The data set covers 9 films with (100) faces that contain tellurium. Their density of states near the Fermi level and work function are computed values, from PBEsol calculations run in VASP 6.6.1.

| crystal | crystal structure | film | DOS within 0.2 eV of the Fermi level (states/eV per atom) | work function (eV) |
|---|---|---|---|---|
| RhTe2(100) | Pnnm | 5.4 Å | 0.77 | 4.724 |
| Rb2SnPbTe4(100) | – | 7 Å, Rb at the surface | 0.69 | 1.700 |
| Pd2TeSe3(100) | P2_1 | 19.0 Å | 0.51 | 4.725 |
| LaSbTe(100) | P4/nmm | 10.9 Å | 0.45 | 4.343 |
| PtSnTe4(100) | C2/m | 21.9 Å | 0.41 | 4.574 |
| Na2LiTe3(100) | Cmcm | 21.1 Å | 0.38 | 3.700 |
| Hf5Ge3Pb2Te5(100) | – | 10 Å, Pb at the surface | 0.35 | 4.244 |
| HfGeTe(100) | – | 10 Å, Ge at the surface | 0.32 | 4.403 |
| Ge5Te2O8(100) | – | 11 Å, Te at the surface | 0.22 | 5.439 |

The highest density of states near the Fermi level in the table belongs to RhTe2(100) (0.77 states/eV per atom), and the lowest to Ge5Te2O8(100) (0.22 states/eV per atom). Within this table, density of states near the Fermi level and work function show no clear relationship. The mean density of states near the Fermi level is 0.30 states/eV per atom for the 3 crystals that contain germanium and 0.54 states/eV per atom for those that do not.